**Change in volume per atom and distance to the site's neighbours of point defects in crystals that contain platinum**

For 11 point defects in crystals that contain platinum, the change in volume per atom and distance to the site's neighbours shown below come from calculations with PBE, run in VASP.

| crystal | crystal structure | defect | change in volume (%) | mean distance to neighbours (Å) |
|---|---|---|---|---|
| BaPtP | P2_13 | 25% K | −0.969 | 3.682 |
| GdPtBi | half-Heusler | Ag-doped, cell of 24 atoms | −0.367 | 2.996 |
| PdPt3 | Cu3Au type | 11.1% Cd | 0.630 | 2.827 |
| Al4CuPt3 | R3 | 12.5% Cd | 2.756 | 2.763 |
| Pt2SiGe | P2_1/m | 25% As | 1.098 | 2.755 |
| PtSi | Pnma | 12.5% Ag | 1.536 | 2.731 |
| TiNiPt2Si4 | Pm | 25% Al | 1.422 | 2.596 |
| HfPtSi | half-Heusler | 25% Co | −3.541 | 2.516 |
| Na2PtO3 | Fddd | Ga-doped, cell of 24 atoms | −0.713 | 2.074 |
| Li2PtOsO6 | R-3 | Ta-doped, cell of 40 atoms | 0.983 | 1.978 |
| Cs4PdPtC4 | P-3m1 | Cu-doped, cell of 40 atoms | −0.095 | 1.917 |

Looking at change in volume per atom alone, Al4CuPt3 with 12.5% Cd leads with 2.756 %, and HfPtSi with 25% Co trails with −3.541 %. As for change in volume per atom and distance to the site's neighbours, the table gives no sign that one tracks the other.